Calculated density of states near the Fermi level and surface energy for films with (110) faces that contain nickel

Here are 9 films with (110) faces that contain nickel with their density of states near the Fermi level and surface energy. These values come from r2SCAN calculations run in VASP 6.6.1.

```
crystal	crystal structure	film	DOS within 0.2 eV of the Fermi level (states/eV per atom)	surface energy (J/m²)
NiRu(110)	P4/mmm	9.1 Å	1.41	2.79
Ta2Ni3(110)	P4/nmm	8.9 Å	0.58	2.39
CoNi3Si4(110)	Pmc2_1	8.5 Å	0.40	2.23
NbAlNi2(110)	Heusler	4.2 Å	0.62	2.07
Hf2Ni3Si4(110)	Cmce	4.8 Å	0.47	2.04
Al5Ni2PtRu2(110)	P4/mmm	8.5 Å	0.44	1.84
ZnNi(110)	P4/mmm	5.7 Å	0.49	1.84
Ni3Sn4(110)	C2/m	3.8 Å	0.69	1.15
InNi(110)	CsCl type	13.2 Å	0.53	1.01
```

If you sort by surface energy, NiRu(110) comes out on top with 2.79 J/m² and InNi(110) at the bottom with 1.01 J/m². If you compare the density of states near the Fermi level column with the surface energy column, there is no clear pattern between them in this set.